# Results for point defects in crystals that contain germanium: outward shift of the neighbours and maximum shift of a host atom

The table below lists the outward shift of the neighbours and maximum shift of a host atom of 9 point defects in crystals that contain germanium, all calculated with PBEsol in GPAW.

```
crystal   crystal structure                                                             defect  mean outward shift of neighbours (Å)  max. shift of a host atom (Å)
Ge2SeS                    –  Se-on-Ge antisite (next to 1 S and 2 Se), sheet, cell of 32 atoms                                   0.0                            0.4
ZrTiGe2                Pmma                                Ge-on-Zr antisite, cell of 32 atoms                                   0.0                            0.3
Ge7Pb                  P3m1                                       Pb vacancy, cell of 31 atoms                                  -0.7                            0.8
Si3Ge3N8                P-6                         N vacancy (next to 3 Si), cell of 27 atoms                                  -0.1                            0.1
Si2Ge                  P3m1                         Si vacancy (site 1 of 8), cell of 47 atoms                                  -0.3                            0.4
SiGe2Sn                P3m1                  Ge-on-Si antisite (site 3 of 3), cell of 36 atoms                                   0.0                            0.0
Si5Ge2                   Cm                 Ge-on-Si antisite (site 9 of 10), cell of 28 atoms                                   0.0                            0.0
Si2Ge3Sn              I-4m2                                       Sn vacancy, cell of 29 atoms                                  -0.5                            0.6
Si7Ge                 I-42m                                       Ge vacancy, cell of 31 atoms                                  -0.2                            0.2
```

If you sort the table by outward shift of the neighbours, you will find that a larger outward shift of the neighbours generally means a smaller maximum shift of a host atom. Look at the Se-on-Ge antisite in Ge2SeS and the N vacancy in Si3Ge3N8 to see that the rule is not strict: the Se-on-Ge antisite in Ge2SeS has a larger outward shift of the neighbours (0.0 Å against -0.1 Å), but a larger maximum shift of a host atom (0.4 Å against 0.1 Å).